Calculated mean nearest-neighbour distance, surface energy and work function for films with (110) faces

I calculated the mean nearest-neighbour distance, surface energy and work function of 12 films with (110) faces with r2SCAN, using VASP 6.6.1, and the table lists the results.

```
crystal           crystal structure    film  mean nearest-neighbour distance (Å)  surface energy (J/m²)  work function (eV)
TaTe4(110)                   P4/mcc  18.4 Å                                 2.86                   0.21                3.94
In2Ge(110)             antifluorite   9.5 Å                                 2.91                   0.40                4.18
ReMoTe2S2(110)                 Imm2  15.0 Å                                 2.48                   0.46                4.68
Cs2PdPt2Se4(110)               Fmmm   8.6 Å                                 2.70                   0.82                4.28
LaSe(110)                 rock salt   8.5 Å                                 2.99                   0.97                2.35
ScS(110)                  rock salt   5.5 Å                                 2.53                   1.10                2.74
CoNiSiGe(110)                  Pmm2   4.4 Å                                 2.33                   1.13                4.91
ThS(110)                  rock salt   6.0 Å                                 2.80                   1.28                3.04
Th(110)                         fcc   7.0 Å                                 3.46                   1.30                3.16
NbP(110)                     I4_1md   4.7 Å                                 2.49                   2.08                4.62
CrB(110)                   I4_1/amd   5.1 Å                                 1.93                   3.06                5.04
TaW(110)                       Cmme   7.9 Å                                 2.64                   3.37                4.03
```

- On the whole, the mean nearest-neighbour distance is smaller where the work function is larger.
- In2Ge(110) has a larger work function than ScS(110) (4.18 eV against 2.74 eV), yet its mean nearest-neighbour distance is larger: 2.91 Å against 2.53 Å.
- The work function ranges from 2.35 eV for LaSe(110) to 5.04 eV for CrB(110).